The effective electron mass and minimum direct gap of 15 crystals that contain oxygen appear in the table that follows. They come from calculations with PBEsol+D3, carried out in SIESTA. All geometries were taken from earlier relaxations with PBEsol. Unlike the other columns, the mean atomic mass needs no calculation beyond the formula itself.

```
crystal               electron mass (mₑ)  mean atomic mass (u)  minimum direct gap (eV)
Mg2ZnCdO4 (Pm)                       0.2                    36                    1.185
MgZn5O6 (P31m)                       0.2                    37                    1.277
Na2ZnSnO4 (C2/m)                     0.3                    37                    1.732
MgCdSn2O6 (R3)                       0.2                    47                    1.752
AlGa2InO6 (P-3m1)                    0.2                    38                    2.167
AlInO3 (R3c)                         0.3                    38                    2.437
LuGa2InO6 (R3)                       0.3                    53                    2.490
ZnSiO3 (Imm2)                        0.3                    28                    2.650
LaAl2BiO6 (P4_2/mcm)                 0.4                    50                    2.933
Mg2Al3GaO8 (Cm)                      0.3                    23                    3.357
LiH2IO (Cmcm)                        0.3                    30                    3.801
LiH2BrO (Cmcm)                       0.4                    21                    4.608
LiH2ClO (Cmcm)                       0.5                    12                    5.568
Si2CO6 (C222)                        0.6                    18                    6.085
SiO2 (Ima2)                          3.8                    20                    7.032
```

As a general tendency, where the minimum direct gap is larger, the effective electron mass is larger too. This does not hold for every pair. Although the minimum direct gap of AlGa2InO6 (2.167 eV) is larger than that of Na2ZnSnO4 (1.732 eV), the effective electron mass of AlGa2InO6 is smaller: 0.2 mₑ against 0.3 mₑ.